### The density and volume per atom of crystals of two elements

Listed below are 10 crystals of two elements together with their density and volume per atom, as calculated in VASP at the PBEsol level. The mean atomic mass is simply read off from the formula of each crystal, not obtained from the calculations.

| crystal | structure | density (g/cm³) | mean atomic mass (u) | volume per atom (Å³) |
|---|---|---|---|---|
| Ti2O3 | R3m | 4.44 | 28.75 | 10.74 |
| Na3Ag2 | P4/mmm | 3.94 | 56.94 | 24.02 |
| SiSe2 | Pa-3 | 5.38 | 62.01 | 19.13 |
| SrZn13 | Fm-3c | 7.14 | 66.97 | 15.58 |
| Zn5Ga3 | R-3m | 7.21 | 67.01 | 15.43 |
| Co3Ru | R-3m | 10.27 | 69.47 | 11.23 |
| SiSn3 | I-42d | 6.63 | 96.05 | 24.04 |
| SnSb5 | R32 | 7.59 | 121.25 | 26.51 |
| AgIr | WC type | 16.37 | 150.05 | 15.22 |
| Hf5Te4 | I4/m | 11.11 | 155.87 | 23.29 |

The density ranges from 3.94 g/cm³ for Na3Ag2 up to 16.37 g/cm³ for AgIr. As a general trend, a crystal with a higher mean atomic mass tends to have a higher density too. Compare SiSn3 with Zn5Ga3. The mean atomic mass is 96.05 u for SiSn3 and 67.01 u for Zn5Ga3, so SiSn3 has the higher mean atomic mass, but its density is lower: 6.63 g/cm³ against 7.21 g/cm³. It may seem odd that SiSn3, with the heavier atoms, is less dense than Zn5Ga3. The explanation is simply that its atoms take up more room (24.04 Å³ against 15.43 Å³), and density is mean atomic mass over volume per atom.